## Bulk modulus and density for a set of crystals that contain vanadium

We computed the bulk modulus and density of 8 crystals that contain vanadium with vdW-DF-cx in SIESTA. The values are listed below. No calculation is needed for the mean atomic mass, which follows from the formula.

| crystal | structure | bulk modulus (GPa) | density (g/cm³) | mean atomic mass (u) |
|---|---|---|---|---|
| Ta2VP3 | P-6 | 156 | 8.3 | 84.29 |
| VGa | P4/mmm | 158 | 7.3 | 60.33 |
| Ta2VMn | P2/m | 219 | 13.0 | 116.94 |
| VFe | CsCl type | 247 | 7.7 | 53.39 |
| Ta2VC3 | P-6 | 263 | 11.2 | 74.81 |
| VRu | CsCl type | 270 | 9.5 | 76.01 |
| VMn | CsCl type | 279 | 7.6 | 52.94 |
| TiVN2 | P4/mmm | 308 | 5.8 | 31.71 |

The highest bulk modulus in the table belongs to TiVN2, with 308 GPa, and the lowest bulk modulus to Ta2VP3, with 156 GPa. In most cases, a higher bulk modulus goes together with a lower mean atomic mass. VRu is an exception to this trend: its bulk modulus is higher than that of VGa (270 GPa against 158 GPa), yet its mean atomic mass is higher (76.01 u against 60.33 u).